Below are elastic constant C44 and maximum zone-centre phonon frequency without LO shift of 17 crystals of space group R3. All values were calculated with PET-MAD-S 1.6+D3(BJ) using UPET. The calculations leave open whether all of these crystals can be made. A few exist only on paper.

| crystal | C44 (GPa) | max. phonon at Γ, no LO shift (cm⁻¹) |
|---|---|---|
| Al3Ga3WO12 | 133 | 891.94 |
| Li2BiSbO6 | 103 | 736.39 |
| Ru4Ge3Pb | 68 | 278.18 |
| Ru4Si3Ge | 68 | 408.41 |
| Ga3In3WO12 | 68 | 891.25 |
| Li2VBiO6 | 52 | 779.63 |
| NaLiHfMoO6 | 51 | 890.30 |
| NaLiZrMoO6 | 41 | 884.46 |
| SiBPN4 | 40 | 1396.57 |
| Al2Ga3InP6 | 37 | 453.33 |
| Sn3Se4S2 | 10 | 310.91 |
| Hg3SeS2 | 10 | 273.11 |
| SbAsI6 | 7 | 185.39 |
| InSbI6 | 7 | 170.79 |
| BiSbI6 | 6 | 153.98 |
| ScSbI6 | 5 | 208.89 |
| YSbI6 | 5 | 174.66 |

6 entries contain oxygen. Their elastic constant C44 averages 75 GPa, compared with 24 GPa for the others. A higher elastic constant C44 tends to go with a higher maximum zone-centre phonon frequency without LO shift in this set. Counterexample: Li2BiSbO6, elastic constant C44 103 GPa, maximum zone-centre phonon frequency without LO shift 736.39 cm⁻¹, against SiBPN4, elastic constant C44 40 GPa, maximum zone-centre phonon frequency without LO shift 1396.57 cm⁻¹. The elastic constant C44 is higher for Li2BiSbO6, the maximum zone-centre phonon frequency without LO shift lower.